**Calculated density, volume per atom and minimum direct gap of crystals of two elements**

This brief covers 10 crystals of two elements. Their density, volume per atom and minimum direct gap, as listed in the table, were calculated with rMS-RPBEl in VASP. The values of mean atomic mass derive from the composition, not from the calculations.

```
crystal,density (g/cm³),volume per atom (Å³),minimum direct gap (eV),mean atomic mass (u)
TiS2 (Pca2_1),3.51,17.7,0.7,37
CdTe (zinc blende),5.57,35.8,0.9,120
SiSn (zinc blende),4.41,27.7,0.9,73
ZnTe (zinc blende),5.50,29.2,1.3,96
TeO3 (R-3c),5.99,12.2,1.4,44
ZrS2 (Pca2_1),4.20,20.5,1.5,52
HfS2 (Pca2_1),6.76,19.9,1.7,81
Au2S (Pn-3m),9.55,24.7,2.2,142
AlN (wurtzite),3.20,10.6,4.4,20
ZrO2 (P4_2/nmc),5.88,11.6,4.5,41
```

In general, the mean atomic mass is higher where the volume per atom is larger, although the trend is not strict. The tendency does not hold for ZnTe and Au2S. Although ZnTe has a larger volume per atom (29.2 Å³, against 24.7 Å³ for Au2S), its mean atomic mass of 96 u is lower than the 142 u of Au2S.